The table lists the lattice parameter a and formation energy of 10 crystals of space group Pmm2 that contain nitrogen. All values were calculated with LDA in CP2K.

```
crystal    a (Å)  formation energy (eV/atom)
Y2ScAlN4   3.612                      -1.822
Y2AlGaN4   3.476                      -1.407
InB3As2N2  3.238                       0.272
Ga3AlN4    3.175                      -0.623
Ga2B2SbN3  3.103                       0.068
Ga2B2PN3   3.024                      -0.215
B4PN3      2.653                      -0.721
InB7N8     2.605                      -0.744
ScB7N8     2.587                      -0.996
AlB7N8     2.556                      -1.296
```

No crystal in the table has a formation energy above that of InB3As2N2, which is 0.272 eV/atom. No crystal has one below that of Y2ScAlN4, which is -1.822 eV/atom. The formation energy does not tell us much about the lattice parameter a here. Split the table into two groups. The 4 crystals that contain aluminium have a mean formation energy of -1.287 eV/atom. The rest have a mean of -0.389 eV/atom.